This table covers 16 point defects in crystals that contain zirconium. It shows distance to the site's neighbours and maximum gap near the Fermi level. These were computed with PBEsol, using VASP.

| crystal | crystal structure | defect | mean distance to neighbours (Å) | max. gap near the Fermi level (eV) |
|---|---|---|---|---|
| ZrSe2 | – | 12.5% P, sheet | 2.55 | 0.2 |
| ZrSiC2 | P6_3mc | 25% N | 1.97 | 0.4 |
| ScZrAgS4 | Imma | Cl-doped, cell of 28 atoms | 2.72 | 0.5 |
| ZrHf4S10 | – | 10% As, sheet | 2.68 | 0.6 |
| ZrCoBi | half-Heusler | 6.25% Fe | 2.65 | 0.9 |
| ZrPtSi | half-Heusler | Ge-doped, cell of 24 atoms | 2.66 | 1.4 |
| ZrBrN | – | 25% S, sheet | 2.87 | 1.5 |
| ZrTiO4 | Cm | 25% V | 1.91 | 1.9 |
| BaSrZrTiO6 | I-4 | Hf-doped, cell of 40 atoms | 2.07 | 2.5 |
| ZrSiO4 | I4_1/amd | Sb-doped, cell of 48 atoms | 2.24 | 2.5 |
| ZrTi3O8 | Pm | Ga-doped, cell of 24 atoms | 1.93 | 2.6 |
| BaSrZr2O6 | Imm2 | 8.33% Cl | 2.49 | 3.3 |
| Ba2ZrSnO6 | P4/mmm | La-doped, cell of 40 atoms | 2.25 | 3.3 |
| BaZrB2O6 | R-3 | Nb-doped, cell of 40 atoms | 2.03 | 3.4 |
| ZrO2 | P2_1/c | F-doped, cell of 24 atoms | 2.20 | 3.6 |
| K2ZrO3 | Pnma | Rb-doped, cell of 24 atoms | 2.90 | 3.7 |

There is no clear link between maximum gap near the Fermi level and distance to the site's neighbours in these data. 9 crystals here contain oxygen. Their mean maximum gap near the Fermi level is 3.0 eV. For the others, it is 0.8 eV.